Here are 7 films with (001) faces that contain oxygen with their density of states near the Fermi level, mean nearest-neighbour distance and band gap. The values come from PBEsol calculations run in Quantum ESPRESSO.

| crystal | crystal structure | film | DOS within 0.2 eV of the Fermi level (states/eV per atom) | mean nearest-neighbour distance (Å) | band gap (eV) |
|---|---|---|---|---|---|
| YCrO4(001) | I4_1/a | 11.1 Å | 0.4 | 1.80 | 0.00 |
| LiTiO2(001) | – | 8 Å, Ti at the surface | 0.2 | 2.00 | 0.00 |
| IrO2(001) | I4_1/amd | 12.1 Å | 0.7 | 1.97 | 0.00 |
| WO2(001) | P4_2/mnm | 4.0 Å | 0.3 | 1.95 | 0.00 |
| Mg5Zn3Cu2O10(001) | – | 11 Å, Cu at the surface | 0.2 | 2.10 | 0.00 |
| Cd3Fe2O5(001) | – | 12 Å, Fe at the surface | 0.8 | 2.18 | 0.00 |
| Cu2AuO6(001) | – | 7 Å, Cu at the surface | 1.8 | 1.97 | 0.00 |

Sorting by density of states near the Fermi level tells little about mean nearest-neighbour distance. The two look unrelated in this set. Of all the crystals here, YCrO4(001) has the smallest mean nearest-neighbour distance, 1.80 Å, and Cd3Fe2O5(001) the largest, 2.18 Å.